The electron mean free path at 300 K and mean nearest-neighbour distance given here for 7 crystals of space group P3m1 are computed values. They come from r2SCAN calculations carried out with the unnamed code.

```
crystal    electron mean free path at 300 K (nm)  mean nearest-neighbour distance (Å)
ZrTaNb2N4                                      9                                 2.21
ZrNb2VN4                                       8                                 2.17
NbW2CN2                                        5                                 2.18
HfNbV2N4                                       8                                 2.13
Ta3NbN2                                        6                                 2.17
Nb2V2CN3                                       2                                 2.12
Al3NiPt                                       30                                 2.47
```

The mean nearest-neighbour distance of Al3NiPt is the largest in this set, at 2.47 Å. At the other end, Nb2V2CN3 has a mean nearest-neighbour distance of 2.12 Å. Crystals with a larger mean nearest-neighbour distance tend to have a longer electron mean free path at 300 K. The trend is not strict. NbW2CN2 and HfNbV2N4 run against this trend. NbW2CN2 has the larger mean nearest-neighbour distance (2.18 Å against 2.13 Å). Yet its electron mean free path at 300 K is shorter, at 5 nm against 8 nm.